Calculated lattice parameter a and density for crystals of space group P-3c1

Calculations with PET-MAD-S 1.6 in UPET were carried out for 6 crystals of space group P-3c1, and the resulting lattice parameter a and density are collected in the table. No calculation is needed for the mean atomic mass, which is fixed by the formula of each crystal.

\begin{tabular}{lrrr}
\hline
crystal & mean atomic mass (u) & a (Å) & density (g/cm³) \\
\hline
Ta2Zn4O9 & 51 & 5.17 & 7.801 \\
Mg4Bi2O9 & 44 & 5.29 & 6.357 \\
Mg4Ta2O9 & 40 & 5.16 & 6.215 \\
Mg4Sb2O9 & 32 & 5.17 & 4.968 \\
Mg4As2O9 & 26 & 5.00 & 4.431 \\
Mg4V2O9 & 23 & 5.03 & 3.824 \\
\hline
\end{tabular}

Of all entries, Mg4Bi2O9 has the largest lattice parameter a, at 5.29 Å, while Mg4As2O9 has the smallest lattice parameter a, at 5.00 Å. Where a crystal has a higher mean atomic mass than another, its lattice parameter a is in most cases larger as well. Exceptions exist, such as Ta2Zn4O9 compared with Mg4Bi2O9. The mean atomic mass of Ta2Zn4O9 (51 u) is higher than that of Mg4Bi2O9 (44 u), but its lattice parameter a (5.17 Å) is smaller than 5.29 Å. A steady increase in lattice parameter a is seen when one element is replaced by the next one down its group: Mg4As2O9 5.00 Å, Mg4Sb2O9 5.17 Å, Mg4Bi2O9 5.29 Å.